Properties of titanium vacancies in crystals that contain nitrogen: maximum shift of a host atom, defect formation energy and outward shift of the neighbours

Listed here are 9 titanium vacancies in crystals that contain nitrogen together with their maximum shift of a host atom, defect formation energy and outward shift of the neighbours. All values were obtained from PBEsol calculations carried out in the unnamed plane-wave code.

```
crystal     crystal structure                                                                  defect  max. shift of a host atom (Å)  defect formation energy (eV)  mean outward shift of neighbours (Å)
TiTaNb2N4                P3m1  Ti vacancy, +1.5% biaxial strain in the (0001) plane, cell of 31 atoms                           0.08                          3.25                                  0.07
Ti6CN5                   C2/m                      Ti vacancy (next to 2 C and 4 N), cell of 23 atoms                           0.08                          5.10                                  0.06
Hf2Ti3CN4                R-3m                              Ti vacancy (site 2 of 2), cell of 39 atoms                           0.09                          4.03                                  0.08
HfTi4N4                  I4/m                                            Ti vacancy, cell of 35 atoms                           0.10                          3.72                                  0.05
ZrHf3Ti2N6               C2/m                                            Ti vacancy, cell of 23 atoms                           0.11                          3.17                                  0.10
Ti2VCN2                  P3m1                              Ti vacancy (next to 6 N), cell of 23 atoms                           0.12                          3.94                                  0.05
Zr2HfTi3N6                 Cm                              Ti vacancy (site 1 of 3), cell of 35 atoms                           0.12                          3.27                                  0.08
TiNbCN                   C2/m                                            Ti vacancy, cell of 31 atoms                           0.13                          4.74                                  0.07
Sc3TiN4                 Pm-3m                                            Ti vacancy, cell of 31 atoms                           0.21                          4.97                                  0.21
```

For the crystals listed, the defect formation energy varies without any clear dependence on the maximum shift of a host atom.

The defects are neutral, and their energies refer to atoms exchanged with the pure elements.